Below are density of states near the Fermi level and work function of 12 films with (010) faces that contain silicon. None of the values is measured. They were computed in GPAW 26.7.0 with PBE.

| crystal | crystal structure | film | DOS within 0.2 eV of the Fermi level (states/eV per atom) | work function (eV) |
|---|---|---|---|---|
| ZrHfSi2(010) | Pmc2_1 | 15.9 Å | 0.57 | 3.86 |
| HfSi(010) | Pnma | 7.6 Å | 0.48 | 3.58 |
| CoCuSiGe(010) | Pmn2_1 | 5.6 Å | 0.73 | 4.81 |
| NiPtSi2(010) | Pmc2_1 | 17.6 Å | 0.44 | 4.68 |
| W3Si4Ge2(010) | Fmm2 | 6.9 Å | 0.71 | 4.34 |
| HfTiSi2(010) | Pmc2_1 | 15.4 Å | 0.62 | 3.93 |
| TaIrSi(010) | Pnma | 3.8 Å | 0.82 | 4.69 |
| Ta2WMoSi8(010) | Cmm2 | 4.0 Å | 0.96 | 4.45 |
| TiNbSi4(010) | Amm2 | 5.3 Å | 0.68 | 4.53 |
| TiVSi4(010) | P2_1/m | 7.1 Å | 0.55 | 4.49 |
| PtIrSi2(010) | Pmc2_1 | 18.2 Å | 0.18 | 4.68 |
| W3MoSi8(010) | Immm | 7.9 Å | 0.55 | 4.46 |

At the top of the density of states near the Fermi level range is Ta2WMoSi8(010), with 0.96 states/eV per atom. At the bottom is PtIrSi2(010), with 0.18 states/eV per atom. The work function and the density of states near the Fermi level show no clear relation in this table. Of the crystals listed, 3 contain tungsten. On average, their density of states near the Fermi level is 0.74 states/eV per atom. For the others it is 0.56 states/eV per atom. Ta2WMoSi8(010) and W3MoSi8(010) have nearly the same work function: 4.45 eV and 4.46 eV. Their densities of states near the Fermi level differ clearly: 0.96 states/eV per atom and 0.55 states/eV per atom.